Silicon-doped crystals: distance to the site's neighbours and change in volume per atom

I calculated the distance to the site's neighbours and change in volume per atom of 17 silicon-doped crystals with PBE, using the unnamed plane-wave code, and collected the results in the table below.

```
crystal	crystal structure	defect	mean distance to neighbours (Å)	change in volume (%)
VCr2AlO6	R3	Si-doped, cell of 40 atoms	1.8383	-0.1
AlGa7P6N2	R3m	Si-doped, cell of 48 atoms	2.5160	2.3
In4AsP3	P-43m	Si-doped, cell of 32 atoms	2.5874	0.4
AlCu	C2/m	Si-doped, cell of 30 atoms	2.7182	-0.3
In2PN	P-4m2	Si-doped, cell of 32 atoms	2.5523	0.6
Ta4As3P	C2	Si-doped, cell of 32 atoms	2.5998	-0.2
GaInSbP	P3m1	Si-doped, +2% biaxial strain in the (0001) plane, cell of 36 atoms	2.5710	0.6
In2AsP	P-4m2	Si-doped, cell of 32 atoms	2.5842	-0.4
AlIn2As3	P3m1	Si-doped, cell of 48 atoms	2.5831	-0.5
Al2PN	R3m	Si-doped, cell of 52 atoms	1.8070	-0.6
AlGa2In5Sb8	Amm2	Si-doped, cell of 32 atoms	2.6843	0.2
Y2ScInN4	I-4m2	Si-doped, cell of 32 atoms	2.5941	4.8
VAl3	I4/mmm	Si-doped, cell of 36 atoms	2.7338	-0.5
GaAs	zinc blende	Si-doped, cell of 32 atoms	2.4100	-0.3
Ga4SbAsP2	Amm2	Si-doped, cell of 32 atoms	2.4415	-0.5
Ga7Sb3As3P	P1	Si-doped, cell of 28 atoms	2.5116	1.0
La4BiSb	I4mm	Si-doped, cell of 30 atoms	3.2769	-0.9
```

In this table Si-doped La4BiSb reaches the largest distance to the site's neighbours, 3.2769 Å, while Si-doped Al2PN has the smallest distance to the site's neighbours, 1.8070 Å. The change in volume per atom and the distance to the site's neighbours do not follow each other in any clear way here.